Films with (110) faces that contain vanadium, calculated density of states near the Fermi level and work function

Listed are 12 films with (110) faces that contain vanadium with their density of states near the Fermi level and work function, as calculated with PBEsol in VASP.

```json
[
  {"crystal": "V(110)", "crystal structure": "bcc", "film": "6.3 Å", "DOS within 0.2 eV of the Fermi level (states/eV per atom)": 1.576, "work function (eV)": 4.92},
  {"crystal": "VRu(110)", "crystal structure": "–", "film": "13 Å, Ru at the surface", "DOS within 0.2 eV of the Fermi level (states/eV per atom)": 1.332, "work function (eV)": 4.74},
  {"crystal": "VRuSi(110)", "crystal structure": "half-Heusler", "film": "8.0 Å", "DOS within 0.2 eV of the Fermi level (states/eV per atom)": 1.240, "work function (eV)": 4.26},
  {"crystal": "ScVAl2(110)", "crystal structure": "Pmmm", "film": "9.1 Å", "DOS within 0.2 eV of the Fermi level (states/eV per atom)": 1.223, "work function (eV)": 3.92},
  {"crystal": "V2MnFe(110)", "crystal structure": "P4/mmm", "film": "6.0 Å", "DOS within 0.2 eV of the Fermi level (states/eV per atom)": 1.005, "work function (eV)": 4.82},
  {"crystal": "VNi2(110)", "crystal structure": "Immm", "film": "6.1 Å", "DOS within 0.2 eV of the Fermi level (states/eV per atom)": 0.970, "work function (eV)": 4.95},
  {"crystal": "NbVN2(110)", "crystal structure": "Cmc2_1", "film": "3.9 Å", "DOS within 0.2 eV of the Fermi level (states/eV per atom)": 0.890, "work function (eV)": 3.02},
  {"crystal": "VAu4(110)", "crystal structure": "I4/m", "film": "4.5 Å", "DOS within 0.2 eV of the Fermi level (states/eV per atom)": 0.882, "work function (eV)": 5.03},
  {"crystal": "VWSi4(110)", "crystal structure": "C2/m", "film": "5.9 Å", "DOS within 0.2 eV of the Fermi level (states/eV per atom)": 0.645, "work function (eV)": 4.94},
  {"crystal": "VW2Si6(110)", "crystal structure": "Immm", "film": "8.8 Å", "DOS within 0.2 eV of the Fermi level (states/eV per atom)": 0.555, "work function (eV)": 5.04},
  {"crystal": "TaVC2(110)", "crystal structure": "P4/mmm", "film": "4.3 Å", "DOS within 0.2 eV of the Fermi level (states/eV per atom)": 0.478, "work function (eV)": 3.63},
  {"crystal": "TiVC2(110)", "crystal structure": "P4/mmm", "film": "6.3 Å", "DOS within 0.2 eV of the Fermi level (states/eV per atom)": 0.281, "work function (eV)": 3.96}
]
```

Of the crystals listed, VW2Si6(110) has the largest work function (5.04 eV) and NbVN2(110) the smallest work function (3.02 eV). There is no evident relation between the work function and the density of states near the Fermi level among the crystals listed.